### Table of maximum shift of a host atom, defect formation energy and outward shift of the neighbours for point defects in crystals that contain phosphorus

The table below lists 8 point defects in crystals that contain phosphorus with their maximum shift of a host atom, defect formation energy and outward shift of the neighbours, all calculated with PBEsol in GPAW 26.7.0.

```
crystal     crystal structure                                             defect  max. shift of a host atom (Å)  defect formation energy (eV)  mean outward shift of neighbours (Å)
AsP                         –   P vacancy (site 2 of 3), sheet, cell of 35 atoms                            1.6                          1.02                                  -0.4
B2PN                     P3m1                        N vacancy, cell of 35 atoms                            1.7                          2.06                                  -0.4
Al2In2As3P                R3m        As vacancy (next to 4 In), cell of 31 atoms                            0.6                          2.13                                  -0.3
Al2SbP                  P-4m2                       Al vacancy, cell of 31 atoms                            0.5                          2.72                                  -0.3
Al5As3P2                   Cm         Al vacancy (site 2 of 5), cell of 29 atoms                            0.3                          4.38                                  -0.2
B6P                      R-3m  B vacancy (next to 5 B and 1 P), cell of 27 atoms                            0.1                          4.62                                   0.0
B2AsP                   P-4m2                       As vacancy, cell of 31 atoms                            0.1                          5.29                                   0.1
Y3InP4                  Pm-3m          P vacancy (next to 6 Y), cell of 31 atoms                            0.1                          3.08                                   0.1
```

The extremes of the defect formation energy are the As vacancy in B2AsP at 5.29 eV and the P vacancy in AsP at 1.02 eV. The maximum shift of a host atom and the defect formation energy tend to move in opposite directions in this table. The trend breaks for the N vacancy in B2PN and the P vacancy in AsP. Although the N vacancy in B2PN has the larger maximum shift of a host atom of the two (1.7 Å and 1.6 Å), its defect formation energy is higher, at 2.06 eV against 1.02 eV. Averaged over the 3 entries that contain boron, the defect formation energy is 3.99 eV. The remaining crystals average 2.67 eV. The defect energies are for neutral defects, with atoms exchanged against the pure elements.